Calculated maximum zone-centre phonon frequency without LO shift, density, shear modulus and bulk modulus of crystals that contain cadmium

Here we look at 13 crystals that contain cadmium. For each one, the table gives the maximum zone-centre phonon frequency without LO shift, density, shear modulus and bulk modulus, calculated with PET-OMAD-S+D3(BJ) using UPET 0.3.1.

| crystal | max. phonon at Γ, no LO shift (cm⁻¹) | density (g/cm³) | shear modulus (GPa) | bulk modulus (GPa) |
|---|---|---|---|---|
| LiInCd2Se4 (I-42m) | 372 | 5.3 | 13.42 | 44.56 |
| InCd2CuSe4 (I-42m) | 212 | 5.9 | 16.59 | 61.23 |
| Cd2Hg2Te3S (Pm) | 264 | 7.0 | 11.80 | 48.67 |
| NaInCd2Se4 (I-42m) | 224 | 5.0 | 8.61 | 44.55 |
| MgZn2CdSe4 (Pm) | 308 | 5.1 | 19.22 | 58.43 |
| Mg2ZnCdS4 (P3m1) | 385 | 3.4 | 18.20 | 64.75 |
| MgCdPI (P3m1) | 399 | 4.2 | 9.15 | 31.19 |
| MgZnCd2Se4 (Amm2) | 308 | 5.2 | 16.23 | 56.32 |
| CdSe (wurtzite) | 195 | 5.8 | 12.94 | 55.95 |
| CdS (zinc blende) | 245 | 5.0 | 15.51 | 64.88 |
| MgZnCd2S4 (Cm) | 363 | 4.2 | 18.63 | 66.22 |
| Mg2Cd2Te3Se (Fmm2) | 284 | 5.0 | 10.95 | 43.38 |
| ZnCd3HgTe5 (Cm) | 189 | 6.5 | 13.73 | 46.66 |

Crystals with a higher bulk modulus mostly have a higher shear modulus as well. Here is one case that does not fit: the bulk modulus is 64.88 GPa for CdS and 58.43 GPa for MgZn2CdSe4, while the shear modulus is 15.51 GPa for CdS and 19.22 GPa for MgZn2CdSe4, so CdS has the lower shear modulus of the two. We find the same kind of exception for Cd2Hg2Te3S and LiInCd2Se4. With 48.67 GPa, Cd2Hg2Te3S has the higher bulk modulus, while LiInCd2Se4 has 44.56 GPa. The shear modulus of Cd2Hg2Te3S, however, is lower: 11.80 GPa against 13.42 GPa for LiInCd2Se4. The shear modulus runs from 8.61 GPa for NaInCd2Se4 up to 19.22 GPa for MgZn2CdSe4. A similar bulk modulus does not mean a similar shear modulus: LiInCd2Se4 and NaInCd2Se4 have 44.56 GPa and 44.55 GPa, but 13.42 GPa and 8.61 GPa.